A table of electron affinity, ionisation energy and mean nearest-neighbour distance for sheets that contain sulfur

Below are the electron affinity, ionisation energy and mean nearest-neighbour distance of 10 sheets that contain sulfur. They come from PW91 calculations in GPAW.

```
crystal     electron affinity (eV)  ionisation energy (eV)  mean nearest-neighbour distance (Å)
Ge6Te5S                        3.4                   4.381                               2.6419
ZrHf2Se3S3                     5.1                   6.017                               2.5971
ZrHf2S6                        5.2                   6.486                               2.5574
HfS2                           5.2                   6.470                               2.5562
Ge2TeS                         3.4                   4.519                               2.5082
TiSeS                          5.8                   6.336                               2.4880
Ga2TeS                         4.2                   5.647                               2.4581
Ge6TeS5                        3.4                   4.570                               2.4521
TiS2                           5.8                   5.828                               2.4293
GeS                            3.4                   5.126                               2.4232
```

The highest ionisation energy in the table belongs to ZrHf2S6 (6.486 eV). The lowest ionisation energy belongs to Ge6Te5S (4.381 eV). Crystals with a larger electron affinity tend to have a higher ionisation energy. TiSeS and ZrHf2S6 go against this trend. The electron affinity of TiSeS is larger (5.8 eV against 5.2 eV). Yet its ionisation energy is lower: 6.336 eV against 6.486 eV. TiS2 and HfS2 also break the trend. TiS2 has the larger electron affinity (5.8 eV vs. 5.2 eV), yet its ionisation energy is lower than that of HfS2 (5.828 eV vs. 6.470 eV). The 4 crystals that contain germanium have a mean ionisation energy of 4.649 eV. The others have a mean of 6.131 eV.